### Computed lattice parameter a, band gap and density of states near the Fermi level across crystals of space group Pmm2 that contain arsenic

Below are 10 crystals of space group Pmm2 that contain arsenic with their lattice parameter a, band gap and density of states near the Fermi level, as calculated using the unnamed plane-wave code with r2SCAN. No calculation is behind the mean atomic mass. It is fixed by the formula.

| crystal | a (Å) | band gap (eV) | DOS within 0.2 eV of the Fermi level (states/eV per atom) | mean atomic mass (u) |
|---|---|---|---|---|
| AlGa3Bi3As | 4.3621 | 0.000 | 0.03 | 117.3 |
| Ga2In2Bi3As | 4.4932 | 0.000 | 0.06 | 133.9 |
| AlGaAsN | 3.5383 | 0.000 | 0.08 | 46.4 |
| AlAsPN | 3.3117 | 0.000 | 0.19 | 36.7 |
| AlInAsN | 3.4494 | 0.000 | 0.22 | 57.7 |
| TaWAs2 | 3.3762 | 0.000 | 0.40 | 128.7 |
| Ru2AsTe | 3.0715 | 0.000 | 0.43 | 101.2 |
| Ru2AsS | 2.8950 | 0.000 | 0.49 | 77.3 |
| TaWMo2As4 | 3.3576 | 0.000 | 0.49 | 107.0 |
| Ru2AsSe | 3.0124 | 0.000 | 0.54 | 89.0 |

The largest lattice parameter a in the table belongs to Ga2In2Bi3As (4.4932 Å), the smallest to Ru2AsS (2.8950 Å). Density of states near the Fermi level and lattice parameter a tend to move in opposite directions here, with some exceptions. Compare TaWAs2 with AlAsPN. The density of states near the Fermi level of TaWAs2 is higher (0.40 states/eV per atom against 0.19 states/eV per atom), yet its lattice parameter a (3.3762 Å) is larger than that of AlAsPN (3.3117 Å).